**Computed defect formation energy and maximum shift of a host atom of point defects in crystals that contain sulfur**

We calculated the defect formation energy and maximum shift of a host atom of 9 point defects in crystals that contain sulfur. The method was PBE, and the program was VASP 6.6.1. The results are in the table.

```
crystal  crystal structure                                                                      defect  defect formation energy (eV)  max. shift of a host atom (Å)
ZnS               wurtzite  H interstitial, −0.5% biaxial strain in the (0001) plane, cell of 37 atoms                          2.34                           0.53
ReTeS                F-43m                                          S-on-Re antisite, cell of 24 atoms                          2.91                           0.26
Mg8SeS7               P3m1                                  Mg vacancy (site 4 of 8), cell of 47 atoms                          6.05                           0.10
LuS              rock salt                                                Lu vacancy, cell of 31 atoms                          0.16                           0.02
SiS2                 I-42d                                                 S vacancy, cell of 29 atoms                          1.19                           0.58
CuIr2S4             spinel                                            C interstitial, cell of 29 atoms                          2.83                           1.40
CoSbS                P2_13                                            S interstitial, cell of 25 atoms                          3.33                           1.51
Co9S8                Fm-3m                            Co-on-S antisite (4-fold site), cell of 34 atoms                          5.21                           0.09
CoNi2S4             spinel                                                Ni vacancy, cell of 27 atoms                          2.13                           0.10
```

The defect formation energy ranged from 0.16 eV for the Lu vacancy in LuS to 6.05 eV for the Mg vacancy in Mg8SeS7. Defect formation energy and maximum shift of a host atom showed no clear relation in this table. We treated neutral defects only. The energies refer to exchange of atoms with the pure elements.